## Results for crystals of space group Immm that contain oxygen: formation energy and band gap

The table below lists the formation energy and band gap of 14 crystals of space group Immm that contain oxygen. All values were calculated with PBEsol in GPAW.

| crystal | formation energy (eV/atom) | band gap (eV) |
|---|---|---|
| ZrHf2O6 | -3.51 | 3.50 |
| Ca2Hf4ZnSnO12 | -2.97 | 3.20 |
| Zr2HfTiO8 | -3.37 | 2.58 |
| HfSiSn2O8 | -2.34 | 2.08 |
| Hf2TiO6 | -3.27 | 1.70 |
| Ti3SiO8 | -2.96 | 1.55 |
| ZrTiGe2O8 | -2.48 | 1.40 |
| Na2NiO2 | -1.20 | 0.59 |
| NbVSn2O8 | -2.13 | 0.00 |
| TiNbMo2O8 | -2.40 | 0.00 |
| V3MoO8 | -2.27 | 0.00 |
| Ta3NbO8 | -2.64 | 0.00 |
| BaY2PdO5 | -2.56 | 0.00 |
| MoSn3O8 | -1.74 | 0.00 |

If only the 5 crystals that contain hafnium are taken, the mean band gap is 2.61 eV. For the crystals that remain it is 0.39 eV. In most pairs of crystals, the one with the larger band gap has the lower formation energy. The band gap of HfSiSn2O8 is larger than that of Ta3NbO8, 2.08 eV compared with 0.00 eV, and still its formation energy is higher: -2.34 eV/atom for HfSiSn2O8, -2.64 eV/atom for Ta3NbO8.

It is usual for PBEsol to give band gaps below those found in measurements.